The table lists the ionisation energy, electron affinity and band gap of 12 films that contain germanium, calculated with LDA in VASP 6.6.1. The structures come from a prior relaxation with PBEsol.

\begin{tabular}{lrrrrr}
\hline
crystal & crystal structure & film & ionisation energy (eV) & electron affinity (eV) & band gap (eV) \\
\hline
SiGeO4(110) & I4\_1md & 8.6 Å & 8.799 & 5.894 & 2.90 \\
Si3Ge2(001) & C2/m & 5.3 Å, H-capped & 5.386 & 3.290 & 2.10 \\
GeO2(100) & rutile & 11.1 Å & 8.685 & 6.729 & 1.96 \\
GeSe2(110) & I-42d & 10.2 Å & 6.223 & 4.890 & 1.33 \\
Ti2GeSnO8(010) & Immm & 9.8 Å & 7.770 & 6.820 & 0.95 \\
GeSnO4(010) & Cmmm & 9.8 Å & 7.482 & 6.561 & 0.92 \\
GeSn(110) & zinc blende & 6.5 Å, H-capped & 4.749 & 3.927 & 0.82 \\
GeSn2C(100) & Pmn2\_1 & 3.9 Å & 4.836 & 4.080 & 0.76 \\
SiGe(001) & Pmma & 16.6 Å, H-capped & 4.703 & 4.005 & 0.70 \\
Ge3TeSeS(010) & Cm & 9.9 Å & 4.971 & 4.388 & 0.58 \\
GeSnTeS(11-20) & R3m & 6.2 Å & 4.728 & 4.373 & 0.36 \\
Si2GeC(100) & Pmn2\_1 & 9.7 Å & 5.074 & 4.757 & 0.32 \\
\hline
\end{tabular}

The table shows a tendency for the ionisation energy to increase with the band gap. Compare Si3Ge2(001) with Ti2GeSnO8(010): Si3Ge2(001) has the larger band gap (2.10 eV versus 0.95 eV) but the lower ionisation energy (5.386 eV versus 7.770 eV).

Crystals that contain oxygen (4 of them) reach a mean band gap of 1.68 eV, against 0.87 eV for the rest. Of all entries, SiGeO4(110) reaches the largest band gap (2.90 eV), while Si2GeC(100) stays at the smallest (0.32 eV).